## Computed effective electron mass and volume per atom for crystals of three elements

We report here the effective electron mass and volume per atom of 10 crystals of three elements, as calculated at the LDA level in VASP.

```
crystal   structure  electron mass (mₑ)  volume per atom (Å³)
LiAsI4         C2/m               0.329                30.789
K2Sn2Se5       C2/c               0.448                28.207
CdPbS2         P3m1               0.370                28.196
K2PtSe2        Immm               0.480                25.222
Y2CdS4       spinel               0.213                24.040
La3YO6           Cm               1.174                14.888
InAsO4         Cmcm               0.283                12.706
Lu3AlO6         R-3               0.412                11.995
Sc3GaO6          R3               1.786                10.804
Ga3InO6          R3               0.220                10.141
```

The data show no consistent trend linking the effective electron mass to the volume per atom. Of the crystals considered, LiAsI4 has the largest volume per atom, at 30.789 Å³, whereas Ga3InO6, at 10.141 Å³, has the smallest.